# Films with (101) faces: electron affinity, band gap and ionisation energy

Here we compare 9 films with (101) faces. We calculate their electron affinity, band gap and ionisation energy with r2SCAN, using the unnamed code.

```
crystal       crystal structure              film  electron affinity (eV)  band gap (eV)  ionisation energy (eV)
SiO2(101)              P4_12_12             4.1 Å                   2.256            6.4                   8.662
GeO2(101)                rutile            12.1 Å                   5.152            2.5                   7.641
ZrO2(101)              P4_2/nmc             8.8 Å                   2.861            4.2                   7.056
HfO2(101)              P4_2/nmc            11.7 Å                   2.259            4.8                   7.045
BiVO4(101)               I4_1/a             4.7 Å                   3.411            3.5                   6.898
Si2Sn(101)             I4_1/amd  12.0 Å, H-capped                   3.704            0.8                   4.463
Mg4SiGe(101)             P4/mmm             3.6 Å                   2.542            1.1                   3.617
LiCuS(101)             P4_2/mmc            12.7 Å                   2.343            1.3                   3.600
LaZnPO(101)              P4/nmm             7.3 Å                   1.559            1.4                   3.004
```

Where the ionisation energy is higher, the band gap tends to be larger too. Si2Sn(101) and LaZnPO(101) break the tendency. The ionisation energy is higher for Si2Sn(101) (4.463 eV, against 3.004 eV), while the band gap is smaller for Si2Sn(101) (0.8 eV, against 1.4 eV). Compare also GeO2(101) and HfO2(101): the ionisation energy is 7.641 eV for GeO2(101) and 7.045 eV for HfO2(101), so GeO2(101) has the higher ionisation energy. The band gap, however, is smaller for GeO2(101) (2.5 eV) than for HfO2(101) (4.8 eV). The band gap is largest for SiO2(101) and smallest for Si2Sn(101): 6.4 eV against 0.8 eV.